### Table of band gaps for crystals that contain selenium

Calculated band gaps are given here for 7 crystals that contain selenium. The method is SCAN+rVV10, and the program is VASP 6.6.1. Before these calculations, all structures were relaxed with r2SCAN+D3(BJ). The column of mean atomic mass needs no calculation. The formula fixes it.

```
crystal    structure  mean atomic mass (u)  band gap (eV)
Ti2Te5Se          Pm                 101.6           0.00
Ti2Te3Se3         Pm                  89.4           0.00
TiTeSe2           Pm                  83.4           0.00
TiSe3         P2_1/m                  71.2           0.16
Se2C            R-3c                  56.7           2.35
H5SeC9ClO        P-1                  14.3           1.31
H16Se2C11        P-1                  10.6           1.60
```

A larger band gap mostly goes with a lower mean atomic mass. This is a tendency, not a strict rule. Compare Se2C with H5SeC9ClO. The band gap of Se2C is larger: 2.35 eV against 1.31 eV. The mean atomic mass of Se2C is higher: 56.7 u against 14.3 u.